This table contains 16 crystals of space group Cmmm. For each, the volume per atom and formation energy were calculated with SevenNet-l3i5 in SevenNet 0.13.0.

```
crystal	volume per atom (Å³)	formation energy (eV/atom)
CoPd	13.353	0.05
HfMo	18.453	0.03
Al3Ag	16.795	0.03
Fe5Ni	11.704	-0.01
TaV2W3	15.672	-0.11
TaRe	16.488	-0.21
TaAl2	16.308	-0.32
Sc2InBN4	10.985	-0.48
LuAlB4	9.874	-0.51
URuB4	10.133	-0.54
Ta2S5	25.139	-0.68
TiTa3C4	11.005	-0.74
ZrHf2C3	12.775	-0.95
Cs2Rb3KBr6	38.433	-1.80
TaBiO4	14.531	-2.10
ZrHf3O8	11.021	-3.42
```

Ordering the crystals by volume per atom gives no recognisable order in the formation energy. TiTa3C4 and ZrHf3O8 have nearly the same volume per atom (11.005 Å³ and 11.021 Å³) but clearly different formation energies (−0.74 eV/atom and −3.42 eV/atom).